Data on crystals that contain tantalum: volume per atom and density

Listed here are 10 crystals that contain tantalum with their volume per atom and density. All values were calculated with MACE-MPA-0 in MACE.

```
crystal     structure  volume per atom (Å³)  density (g/cm³)
ZrTi2TaSi8       Pmm2                14.974            5.476
TaSi2Ge2C        P3m1                17.774            6.141
Ti6TaWC8         P2/m                10.294            7.542
TiTaCo8Cu2        R3m                12.081            9.477
TaPb2BiO6        C2/m                15.495            9.649
TaGaP           P-62m                15.827            9.850
TaMo5N6          C2/m                10.158           10.145
Ta3NbV2N6          P3                10.742           10.585
Ta2NbCN2         P3m1                11.074           12.367
Ta2Nb       CdI2 type                18.834           13.366
```

No clear connection between density and volume per atom appears in these data. Density equals the mean atomic mass divided by the volume per atom. With mass in u and volume in Å³, multiplying by 1.6605 gives g/cm³. Split by whether they contain nitrogen, the crystals give mean values of volume per atom of 10.658 Å³ for the 3 that do and 15.040 Å³ for those that do not. At 18.834 Å³, the volume per atom of Ta2Nb is the largest in the table, while TaMo5N6 has the smallest, 10.158 Å³.